The rows hold 15 crystals of space group Im-3. Their maximum atomic spin moment and lattice parameter a are calculated values, obtained with PBE+U in VASP 6.6.1. The mean atomic mass was not computed. It is read off the chemical formula.

| crystal | max. spin moment of an atom (μB) | a (Å) | mean atomic mass (u) |
|---|---|---|---|
| MnNi7O12 | 4.64 | 7.261 | 33 |
| MgMn4Ni3O12 | 3.03 | 7.283 | 31 |
| NaMn3Co4O12 | 3.92 | 7.292 | 31 |
| YCo3Ni4O12 | 2.02 | 7.298 | 35 |
| LuMn3Ni4O12 | 3.94 | 7.345 | 38 |
| LuMn4Cu3O12 | 3.69 | 7.388 | 39 |
| NaMn7O12 | 3.97 | 7.435 | 30 |
| Cr7CdO12 | 3.06 | 7.476 | 33 |
| YMn3Cr4O12 | 3.98 | 7.479 | 33 |
| Mn3AgRu4O12 | 4.18 | 7.573 | 43 |
| CaV4Ag3O12 | 0.75 | 7.576 | 38 |
| CaFe3Ru4O12 | 3.62 | 7.581 | 40 |
| GdCo4P12 | 6.99 | 7.802 | 45 |
| EuRu4P12 | 6.63 | 8.099 | 55 |
| Eu12Pd6Ge | 6.80 | 10.655 | 133 |

Crystals with a higher mean atomic mass tend to have a larger lattice parameter a. Exceptions exist. Take MnNi7O12: its mean atomic mass, 33 u, is higher than that of NaMn7O12, 30 u. Yet its lattice parameter a, 7.261 Å, is smaller than that of NaMn7O12, 7.435 Å.

The 12 crystals that contain oxygen have a mean lattice parameter a of 7.416 Å. The others average 8.852 Å. Eu12Pd6Ge has the largest lattice parameter a in the table, 10.655 Å. MnNi7O12 has the smallest lattice parameter a, 7.261 Å.